Listed below are the volume per atom and Fermi velocity of 14 crystals of two elements, as calculated with SOGGA in VASP.

| crystal | structure | volume per atom (Å³) | mean Fermi velocity (×10⁵ m/s) |
|---|---|---|---|
| CoNi3 | Cu3Au type | 10.29 | 2.21 |
| CdO | rock salt | 12.94 | 2.30 |
| TiPd | Pmma | 14.95 | 2.98 |
| CoSn | NiAs type | 16.27 | 3.20 |
| TiSi | Cmcm | 14.40 | 3.44 |
| PtRh | P4/nmm | 14.10 | 3.55 |
| ZrSe | NiAs type | 19.07 | 3.92 |
| AgPt | P4/nmm | 15.48 | 4.06 |
| NbSi | Cmcm | 14.99 | 5.12 |
| Nb3Ru | Fm-3m | 16.10 | 5.40 |
| PtRu | P4/nmm | 14.00 | 5.43 |
| Cd2Pt | antifluorite | 20.99 | 10.35 |
| PtSn | NiAs type | 19.80 | 10.49 |
| In2Pt | antifluorite | 21.34 | 11.55 |

Crystals with a larger volume per atom mostly have a higher Fermi velocity as well. CoSn and PtRu go against this tendency. With a volume per atom of 16.27 Å³, CoSn is above PtRu (14.00 Å³), while the Fermi velocity of CoSn, 3.20 ×10⁵ m/s, is lower than that of PtRu, 5.43 ×10⁵ m/s.